Below are 8 point defects in crystals that contain silicon. Their defect formation energy and density of states near the Fermi level were computed at the PBEsol level with GPAW.

| crystal | crystal structure | defect | defect formation energy (eV) | DOS within 0.4 eV of the Fermi level (states/eV per atom) |
|---|---|---|---|---|
| Si2Ge5Sn | P3m1 | Sn-on-Ge antisite (next to 4 Si), cell of 32 atoms | 0.283 | 0.1 |
| W3MoSi7Ge | Pmm2 | Ge-on-Si antisite (site 1 of 5), cell of 24 atoms | 0.677 | 0.2 |
| CoNi2Si6 | Immm | Co-on-Ni antisite, cell of 36 atoms | -0.502 | 0.2 |
| WSi2 | I4/mmm | B interstitial, cell of 28 atoms | 3.355 | 0.2 |
| Co3NiSi8 | I4/mmm | Co interstitial, cell of 25 atoms | -0.319 | 0.2 |
| Zr2TiPtSi4 | Pm | Zr-on-Ti antisite, cell of 32 atoms | 0.044 | 0.5 |
| TiTaSi2 | R-3m | Ta vacancy, cell of 27 atoms | 1.704 | 0.6 |
| VCo4Ni3Si4 | Pm | Si-on-Ni antisite (site 3 of 3), cell of 24 atoms | 0.370 | 0.8 |

Does the defect formation energy follow the density of states near the Fermi level? For these crystals, no clear pattern emerges. Of all the crystals, the Si-on-Ni antisite in VCo4Ni3Si4 has the highest density of states near the Fermi level, with 0.8 states/eV per atom. At the other end stands the Sn-on-Ge antisite in Si2Ge5Sn, with 0.1 states/eV per atom. All defects here carry no charge. The energies refer to exchange of atoms with the pure elements.